Maximum shift of a host atom and outward shift of the neighbours for a set of point defects in crystals that contain lanthanum

The table lists the maximum shift of a host atom and outward shift of the neighbours of 14 point defects in crystals that contain lanthanum, calculated with SevenNet-l3i5+D3(BJ) in SevenNet 0.13.0.

| crystal | crystal structure | defect | max. shift of a host atom (Å) | mean outward shift of neighbours (Å) |
|---|---|---|---|---|
| LaSc2GaO6 | R3 | Sc vacancy (site 1 of 2), cell of 39 atoms | 0.46 | 0.1 |
| La2O3 | P-3m1 | La vacancy, cell of 29 atoms | 1.02 | 0.3 |
| LaAs3O9 | C222_1 | O vacancy (site 5 of 5), cell of 25 atoms | 0.23 | -0.2 |
| La2LuYO6 | P3m1 | O vacancy (next to 3 La and 1 Y), cell of 29 atoms | 0.14 | 0.0 |
| La2Ti2SiO9 | C2/m | O vacancy (site 7 of 7), cell of 27 atoms | 0.18 | 0.2 |
| LaSc2BiO6 | R3 | O vacancy (3-fold site), cell of 29 atoms | 0.71 | 0.1 |
| LaLuY2O6 | Pm | O vacancy (next to 2 La and 2 Y), cell of 29 atoms | 0.14 | 0.0 |
| LaYAl2O6 | R32 | Al-on-La antisite, cell of 40 atoms | 0.50 | -0.5 |
| LaHf2AgO6 | Pmn2_1 | Hf vacancy, cell of 39 atoms | 0.90 | 0.1 |
| La3NbO7 | Cmcm | Nb vacancy, cell of 43 atoms | 0.36 | 0.3 |
| LaTaO4 | P2_1/c | Ta vacancy, cell of 23 atoms | 1.37 | -0.2 |
| LaTaSi2O8 | I-4m2 | Si vacancy (site 1 of 2), cell of 35 atoms | 0.54 | -0.2 |
| La2LuY3O9 | P3m1 | O vacancy (site 8 of 9), cell of 44 atoms | 0.13 | 0.0 |
| LaYO3 | P3m1 | O vacancy (3-fold site), cell of 29 atoms | 0.41 | 0.0 |

Here outward shift of the neighbours and maximum shift of a host atom vary without a clear connection. The maximum shift of a host atom ranges from 0.13 Å for the O vacancy in La2LuY3O9 to 1.37 Å for the Ta vacancy in LaTaO4.